Computed mean nearest-neighbour distance, density and formation energy for selected crystals of space group Pmmm

For this exercise, the mean nearest-neighbour distance, density and formation energy of 13 crystals of space group Pmmm were calculated with r2SCAN, using VASP 6.6.1, and collected in the table below. The column for mean atomic mass did not come from the calculations. It was worked out from the formula.

| crystal | mean nearest-neighbour distance (Å) | density (g/cm³) | mean atomic mass (u) | formation energy (eV/atom) |
|---|---|---|---|---|
| TaRuO4 | 1.9789 | 8.51 | 58 | -2.11 |
| HfTiW2O8 | 2.0035 | 8.74 | 60 | -2.68 |
| Zr5TiN6 | 2.2478 | 6.96 | 49 | -1.96 |
| ZnCd2Br4F2 | 2.3420 | 4.15 | 72 | -1.43 |
| TiCo2RuSi8 | 2.3485 | 4.94 | 41 | -0.34 |
| Al6Cu5Ag | 2.5995 | 5.96 | 49 | -0.13 |
| HfTi2TaSi4 | 2.6155 | 7.58 | 71 | -0.42 |
| Hf7TaSi8 | 2.6773 | 9.95 | 103 | -0.41 |
| Hf2SiGe | 2.7047 | 10.48 | 114 | -0.46 |
| Ba2AuSbS4 | 2.7539 | 5.18 | 90 | -1.10 |
| TaNbW2 | 2.7878 | 15.84 | 160 | -0.05 |
| SiGeSn2Te8 | 2.8134 | 5.75 | 113 | 0.19 |
| Sn3Pb3Te5S | 3.1448 | 7.04 | 137 | -0.37 |

Crystals with a higher mean atomic mass mostly had a larger mean nearest-neighbour distance as well, though the tendency was not strict. One exception was TaRuO4. Its mean atomic mass of 58 u was higher than the 41 u of TiCo2RuSi8, but its mean nearest-neighbour distance of 1.9789 Å was smaller than the 2.3485 Å of TiCo2RuSi8.